**Table of minimum optical phonon frequency, minimum direct gap and maximum zone-centre phonon frequency without LO shift for crystals of space group Cm**

The table lists the minimum optical phonon frequency, minimum direct gap and maximum zone-centre phonon frequency without LO shift of 8 crystals of space group Cm, calculated with PBEsol in VASP.

| crystal | min. optical phonon at Γ (cm⁻¹) | minimum direct gap (eV) | max. phonon at Γ, no LO shift (cm⁻¹) |
|---|---|---|---|
| AlInO3 | 97.55 | 2.1 | 761 |
| CaZn3O4 | 85.51 | 1.3 | 536 |
| Al6SbAsP4 | 75.33 | 1.0 | 435 |
| HfWO5 | 57.96 | 0.9 | 907 |
| AlGa3Sb2As2 | 46.76 | 0.1 | 352 |
| Zn6Te5Se | 42.03 | 1.0 | 202 |
| Cd4Te2SeS | 28.31 | 0.4 | 262 |
| CsGeI2Br | 19.19 | 0.7 | 160 |

The minimum direct gap ranges from 0.1 eV for AlGa3Sb2As2 to 2.1 eV for AlInO3. As a tendency, the minimum direct gap grows with the minimum optical phonon frequency across these crystals. The tendency does not hold for AlGa3Sb2As2 and CsGeI2Br. With 46.76 cm⁻¹ against 19.19 cm⁻¹, AlGa3Sb2As2 leads in minimum optical phonon frequency, while its minimum direct gap of 0.1 eV is smaller than the 0.7 eV of CsGeI2Br. A mean minimum direct gap of 1.4 eV holds for the 3 crystals that contain oxygen, and a mean of 0.6 eV for all others.